# Computed band gap, effective hole mass, mean nearest-neighbour distance and effective electron mass of crystals of three elements

Here we gather the calculated band gap, effective hole mass, mean nearest-neighbour distance and effective electron mass of 14 crystals of three elements. Every value was obtained with rSCAN using GPAW.

```
crystal   structure  band gap (eV)  hole mass (mₑ)  mean nearest-neighbour distance (Å)  electron mass (mₑ)
Cs2TeBr6      Fm-3m            2.2             1.7                                2.982                0.45
KLi7O4        P-43m            4.5             3.3                                2.078                0.60
ZnHgS2         P3m1            0.9             0.3                                2.386                0.11
Li7AgO4       P-43m            2.9             1.8                                2.042                0.56
Rb2TeBr6      Fm-3m            2.1             1.5                                2.959                0.41
Na2BrCl      P4/mmm            5.3             1.1                                2.888                0.36
AgNO3           R3m            2.0             2.1                                1.527                0.90
Cu3SbS4       I-43m            0.5             1.5                                2.471                0.18
B2SbP         P-4m2            0.7             0.2                                2.072                0.31
Na4Br3Cl      Pm-3m            5.1             1.1                                2.933                0.34
MgZnO2         P3m1            2.1             1.0                                1.969                0.30
Na2TeBr6      Fm-3m            2.0             1.4                                2.931                0.37
HgZnTe2        P3m1            0.5             0.1                                2.700                0.05
ZnCdTe2        P3m1            1.2             0.3                                2.695                0.10
```

AgNO3 stands out with an effective electron mass of 0.90 mₑ, the largest in the table, while the effective electron mass of HgZnTe2, at 0.05 mₑ, is the smallest. Crystals with a larger effective electron mass tend to have a larger effective hole mass as well, although this is a tendency rather than a strict rule. A counterexample is provided by Na2BrCl, whose effective electron mass of 0.36 mₑ is larger than the 0.18 mₑ of Cu3SbS4, while its effective hole mass (1.1 mₑ) is nevertheless smaller than the 1.5 mₑ of Cu3SbS4. If we separate out the 4 crystals that contain oxygen, their mean effective electron mass is 0.59 mₑ, while the others average 0.27 mₑ.